### Computed gap between filled and empty levels, defect formation energy and outward shift of the neighbours across tungsten vacancies

Here we collect 8 tungsten vacancies and their gap between filled and empty levels, defect formation energy and outward shift of the neighbours. Every value was calculated with r2SCAN, using the unnamed plane-wave code.

```
crystal   crystal structure                                                     defect  gap between filled and empty levels (eV)  defect formation energy (eV)  mean outward shift of neighbours (Å)
MgZnW2O8                 P2                  W vacancy (site 2 of 2), cell of 23 atoms                                       0.0                        17.956                                  0.19
GaCuW2O8                 P2                  W vacancy (6-fold site), cell of 23 atoms                                       0.3                        12.206                                  0.19
SrW2O6                 C2/m                                W vacancy, cell of 26 atoms                                       4.0                         0.092                                  0.14
WSeS                      –                         W vacancy, sheet, cell of 35 atoms                                       0.3                         5.981                                  0.05
W2MoSeS5                  –  W vacancy (next to 5 S and 1 Se), sheet, cell of 26 atoms                                       0.2                         6.711                                  0.03
WSi2                 P6_222                                W vacancy, cell of 26 atoms                                       0.0                         2.216                                 -0.06
WMo2Si6                C222                                W vacancy, cell of 35 atoms                                       0.0                         2.739                                 -0.07
NaInW2O8                 P2                  W vacancy (4-fold site), cell of 23 atoms                                       3.2                        13.238                                 -0.20
```

Of all crystals in the table, the W vacancy in MgZnW2O8 has the highest defect formation energy (17.956 eV) and the W vacancy in SrW2O6 the lowest defect formation energy (0.092 eV). The defect formation energy and the outward shift of the neighbours show no obvious trend against each other in this set. The mean defect formation energy is 10.873 eV for the 4 crystals that contain oxygen and 4.412 eV for all other crystals in the table. The defects are neutral, and their energies are for atoms exchanged with the pure elements.